**Table of band gap, density and transverse speed of sound for crystals that contain cadmium**

For 11 crystals that contain cadmium I give here the band gap, density and transverse speed of sound. The values come from my own calculations with PBE, run in GPAW 26.7.0.

| crystal | band gap (eV) | density (g/cm³) | transverse speed of sound (km/s) |
|---|---|---|---|
| CdPt3 (Cu3Au type) | 0.00 | 17.65 | 1.7 |
| CdAu (WC type) | 0.00 | 13.08 | 1.1 |
| CdAg (WC type) | 0.00 | 9.40 | 1.5 |
| CdPb2As2 (Cmc2_1) | 0.41 | 7.86 | 1.3 |
| CdTe (rock salt) | 0.00 | 7.00 | 1.6 |
| ZnCdTe2 (I-42d) | 0.82 | 5.55 | 1.8 |
| Cd2SeS (P-4m2) | 0.71 | 5.04 | 1.8 |
| Li2LaCd (Heusler) | 0.00 | 4.71 | 1.4 |
| CdZnS2 (P-4m2) | 1.35 | 4.39 | 2.3 |
| CsCdCl3 (cubic perovskite) | 1.71 | 3.89 | 1.9 |
| Na2Li4CdCl8 (I4/mmm) | 4.17 | 2.47 | 2.2 |

On the whole, the transverse speed of sound is higher where the band gap is larger. Compare CdPb2As2 and CdPt3. Although the band gap of CdPb2As2 (0.41 eV) is larger than that of CdPt3 (0.00 eV), the transverse speed of sound of CdPb2As2 (1.3 km/s) is lower than that of CdPt3 (1.7 km/s). Of the crystals listed, CdZnS2 has the highest transverse speed of sound, 2.3 km/s, and CdAu the lowest, 1.1 km/s.

The band gaps from PBE tend to be smaller than measured band gaps.